The table lists the gap between filled and empty levels, defect formation energy and maximum shift of a host atom of 12 selenium vacancies, all calculated with PBE+D3(BJ) in VASP.

| crystal | crystal structure | defect | gap between filled and empty levels (eV) | defect formation energy (eV) | max. shift of a host atom (Å) |
|---|---|---|---|---|---|
| SnSeS | P6_3mc | Se vacancy, +1.6% biaxial strain in the (0001) plane, cell of 23 atoms | 0.191 | 1.377 | 0.64 |
| Sn2SeS3 | P3m1 | Se vacancy, cell of 23 atoms | 0.152 | 1.416 | 0.62 |
| Sb4Te3Se3 | P-1 | Se vacancy (3-fold site), cell of 29 atoms | 0.121 | 1.645 | 0.46 |
| GeSn3Se8 | P2/m | Se vacancy (site 2 of 4), cell of 23 atoms | 0.179 | 0.797 | 0.39 |
| Sb2Se3 | Pnma | Se vacancy (1-fold site), cell of 39 atoms | 0.578 | 1.290 | 0.36 |
| BiSb3Te4Se2 | Cm | Se vacancy (next to 1 Bi and 5 Sb), cell of 29 atoms | 0.000 | 2.002 | 0.34 |
| BiSe | P-3m1 | Se vacancy (site 1 of 3), cell of 35 atoms | 0.000 | 1.906 | 0.25 |
| WMoSe2S2 | P3m1 | Se vacancy (site 2 of 4), cell of 35 atoms | 0.095 | 2.787 | 0.09 |
| W2Mo2Se7S | P3m1 | Se vacancy (site 4 of 7), cell of 35 atoms | 0.606 | 3.066 | 0.09 |
| W4Se7S | P3m1 | Se vacancy (site 4 of 7), cell of 35 atoms | 0.782 | 3.081 | 0.09 |
| W2Mo2Se5S3 | Pm | Se vacancy (site 2 of 5), cell of 23 atoms | 0.250 | 3.049 | 0.07 |
| WMoSe4 | P-6m2 | Se vacancy (next to 3 Mo), −1.6% biaxial strain in the (0001) plane, cell of 23 atoms | 0.325 | 2.937 | 0.06 |

- At 3.081 eV, the defect formation energy of the Se vacancy in W4Se7S is the highest in the set. That of the Se vacancy in GeSn3Se8, 0.797 eV, is the lowest.
- In general, a larger maximum shift of a host atom goes with a lower defect formation energy in this table.
- The tendency does not hold for the Se vacancy in W4Se7S and the Se vacancy in WMoSe4. Of the two, the Se vacancy in W4Se7S has the larger maximum shift of a host atom (0.09 Å against 0.06 Å), while its defect formation energy is higher: 3.081 eV against 2.937 eV.
- On average, the defect formation energy is 2.984 eV for the 5 crystals that contain tungsten and 1.490 eV for the rest.

Here every defect is neutral, and atoms are exchanged with the pure elements when the energies are computed.